We calculated the mean nearest-neighbour distance and density of 13 crystals that contain arsenic with PBE+D3(BJ) in VASP 6.6.1, and the results are listed below. The mean atomic mass is fixed by the formula, so it is not a calculated result like the rest.

```json
[
  {"crystal": "Sb4As3I3", "structure": "Cm", "mean nearest-neighbour distance (Å)": 2.8513, "density (g/cm³)": 5.99, "mean atomic mass (u)": 109.3},
  {"crystal": "AlBiAsP", "structure": "P3m1", "mean nearest-neighbour distance (Å)": 2.5069, "density (g/cm³)": 5.27, "mean atomic mass (u)": 85.5},
  {"crystal": "Al3InAs2P2", "structure": "C2", "mean nearest-neighbour distance (Å)": 2.4071, "density (g/cm³)": 3.73, "mean atomic mass (u)": 50.9},
  {"crystal": "As2P5Br3", "structure": "Cm", "mean nearest-neighbour distance (Å)": 2.4359, "density (g/cm³)": 4.08, "mean atomic mass (u)": 54.4},
  {"crystal": "GaIn2As3", "structure": "Imm2", "mean nearest-neighbour distance (Å)": 2.5253, "density (g/cm³)": 5.46, "mean atomic mass (u)": 87.4},
  {"crystal": "SnAs", "structure": "rock salt", "mean nearest-neighbour distance (Å)": 2.8650, "density (g/cm³)": 6.84, "mean atomic mass (u)": 96.8},
  {"crystal": "VInAs2I2", "structure": "Cm", "mean nearest-neighbour distance (Å)": 2.6160, "density (g/cm³)": 5.71, "mean atomic mass (u)": 94.9},
  {"crystal": "Al2BAs3", "structure": "I-4m2", "mean nearest-neighbour distance (Å)": 2.2995, "density (g/cm³)": 4.09, "mean atomic mass (u)": 48.3},
  {"crystal": "AgAsBr4", "structure": "R-3m", "mean nearest-neighbour distance (Å)": 2.7778, "density (g/cm³)": 5.39, "mean atomic mass (u)": 83.7},
  {"crystal": "Si3As4", "structure": "I-43d", "mean nearest-neighbour distance (Å)": 2.3969, "density (g/cm³)": 4.46, "mean atomic mass (u)": 54.8},
  {"crystal": "HgAsSe3", "structure": "C2/m", "mean nearest-neighbour distance (Å)": 2.4377, "density (g/cm³)": 6.61, "mean atomic mass (u)": 102.5},
  {"crystal": "WAsBr", "structure": "P-3m1", "mean nearest-neighbour distance (Å)": 2.5761, "density (g/cm³)": 9.55, "mean atomic mass (u)": 112.9},
  {"crystal": "As2SeSBrCl", "structure": "Pm", "mean nearest-neighbour distance (Å)": 2.4995, "density (g/cm³)": 4.40, "mean atomic mass (u)": 62.7}
]
```

The mean nearest-neighbour distance ranges from 2.2995 Å for Al2BAs3 up to 2.8650 Å for SnAs. As a rule of thumb, the mean atomic mass tends to be higher where the mean nearest-neighbour distance is larger. There are exceptions. Not all crystals follow this pattern. The mean nearest-neighbour distance is larger for AgAsBr4 (2.7778 Å) than for HgAsSe3 (2.4377 Å), whereas the mean atomic mass of AgAsBr4 (83.7 u) is lower than that of HgAsSe3 (102.5 u).